Below you'll find 8 crystals that contain selenium with their Young's modulus, transverse speed of sound and Poisson's ratio. These are calculated values. The method was SevenNet-0, run in SevenNet 0.13.0.

```
crystal        structure  Young's modulus (GPa)  transverse speed of sound (km/s)  Poisson's ratio
Ni3SeO6               R3                    180                              3.46            0.304
Co4Se7S               R3                    113                              2.48            0.330
Mg3ZnCd2Se3S3       P31m                     47                              2.16            0.339
Al2SeS            Pmn2_1                     28                              2.03            0.247
AlGaTeSeS             Cc                     32                              1.83            0.227
AlGa2Ag3Se6           C2                     37                              1.60            0.369
Cd8Te4Se3S          P3m1                     26                              1.33            0.381
Ag2HgGeSe2S2        Fmm2                     28                              1.31            0.398
```

For transverse speed of sound, Ni3SeO6 is at the top with 3.46 km/s. Ag2HgGeSe2S2 is at the bottom with 1.31 km/s. Crystals with a higher transverse speed of sound mostly have a higher Young's modulus as well. It is a tendency, not a strict rule. Against this, Al2SeS has a higher transverse speed of sound than AlGa2Ag3Se6 (2.03 km/s against 1.60 km/s). Its Young's modulus, 28 GPa, is lower than that of AlGa2Ag3Se6, 37 GPa.